Crystals of space group P-3m1: elastic constant C11, density, minimum optical phonon frequency and net spin moment per atom

Here are 7 crystals of space group P-3m1, each with its elastic constant C11, density, minimum optical phonon frequency and net spin moment per atom. None of these numbers is measured. They come from PBE calculations that I ran in the unnamed code.

| crystal | C11 (GPa) | density (g/cm³) | min. optical phonon at Γ (cm⁻¹) | net moment per atom (μB) |
|---|---|---|---|---|
| NiCu3Pt2 | 332 | 13.3 | 40.5 | 0.0 |
| Fe2Ni9Pt | 349 | 10.0 | 96.6 | 1.0 |
| Fe3Co2Ni | 308 | 8.3 | 85.5 | 2.1 |
| Mn3CdTe4 | 73 | 6.6 | 40.6 | 1.6 |
| BaEuSi4 | 125 | 4.8 | 74.4 | 1.1 |
| Mn2Pd | 186 | 8.1 | 81.5 | 2.5 |
| Eu3Te2S | 71 | 6.6 | 61.0 | 3.5 |

The elastic constant C11 and the density largely move in step: the higher the one, the higher the other, as a rule. The rule does not hold for BaEuSi4 compared with Eu3Te2S. Its elastic constant C11 is higher (125 GPa versus 71 GPa), but its density is lower (4.8 g/cm³ versus 6.6 g/cm³).